### On the elastic constant C44 and maximum zone-centre phonon frequency without LO shift of crystals that contain cobalt

The table lists the elastic constant C44 and maximum zone-centre phonon frequency without LO shift of 11 crystals that contain cobalt, calculated with EAM in LAMMPS 22 Jul 2025.

| crystal | C44 (GPa) | max. phonon at Γ, no LO shift (cm⁻¹) |
|---|---|---|
| CoAg2Pb (Heusler) | 24.62 | 135 |
| CoAg3 (R-3m) | 35.25 | 226 |
| Co3Au5 (P4mm) | 62.02 | 244 |
| FeCoNiPd (P4mm) | 104.17 | 276 |
| CoNi4Pd2Pt (P4mm) | 91.66 | 282 |
| CoNi2Cu (P3m1) | 52.48 | 302 |
| Co3Cu (R-3m) | 51.40 | 309 |
| Fe2Co7Pt (P3m1) | 56.92 | 309 |
| Co2NiCu (P4/mmm) | 105.35 | 310 |
| Fe6CoNi (P4/mmm) | 116.38 | 315 |
| Fe4Co3Ni (Im-3m) | 122.66 | 319 |

A higher maximum zone-centre phonon frequency without LO shift tended to go with a higher elastic constant C44. This did not hold for Co3Cu and FeCoNiPd. Co3Cu had a higher maximum zone-centre phonon frequency without LO shift (309 cm⁻¹, against 276 cm⁻¹ for FeCoNiPd), and yet its elastic constant C44 was lower: 51.40 GPa against 104.17 GPa. Fe2Co7Pt and Co2NiCu had nearly the same maximum zone-centre phonon frequency without LO shift, 309 cm⁻¹ and 310 cm⁻¹, but clearly different elastic constant C44: 56.92 GPa against 105.35 GPa. Taken as a group, the 6 crystals that contain nickel averaged 98.78 GPa in elastic constant C44, the remaining ones 46.04 GPa.